For 19 crystals of space group Cm, we calculated the minimum optical phonon frequency and shear modulus with Stillinger-Weber, using LAMMPS, and gathered the results in the table.

```
crystal,min. optical phonon at Γ (cm⁻¹),shear modulus (GPa)
Cd6SeS5,82.5,39.7
Cd4HgS5,73.9,37.7
Zn4TeSe3,77.5,32.6
Zn6TeS5,71.9,31.7
Zn4Cd2Te3S3,61.2,30.3
Zn2HgSeS2,77.7,28.9
ZnCd2Hg2S5,60.0,28.6
Cd6TeSe5,55.5,28.6
ZnCd3HgSe5,52.9,28.1
ZnCdHg2S4,62.3,26.6
Zn3Cd2Te3Se2,63.0,25.6
Zn6Te5S,60.0,25.4
Zn3Cd3Te5Se,48.1,23.0
Zn5HgTe5S,44.8,22.9
Hg3SeS2,48.0,22.2
Zn2Hg3Se2S3,51.4,22.1
ZnCd6Te6S,45.6,21.8
Zn2CdHgTe4,47.0,18.7
Zn2CdHg2Te5,42.5,17.8
```

No crystal in the table exceeds the minimum optical phonon frequency of Cd6SeS5, at 82.5 cm⁻¹, and none falls below that of Zn2CdHg2Te5, at 42.5 cm⁻¹. A higher shear modulus mostly comes with a higher minimum optical phonon frequency. The trend does not hold for ZnCd2Hg2S5 and Zn3Cd2Te3Se2. With 28.6 GPa against 25.6 GPa, ZnCd2Hg2S5 is the one whose shear modulus is higher, but its minimum optical phonon frequency is lower (60.0 cm⁻¹ against 63.0 cm⁻¹). Although the shear modulus of Zn2HgSeS2 (28.9 GPa) is close to that of Cd6TeSe5 (28.6 GPa), the two differ clearly in minimum optical phonon frequency: 77.7 cm⁻¹ for Zn2HgSeS2, 55.5 cm⁻¹ for Cd6TeSe5.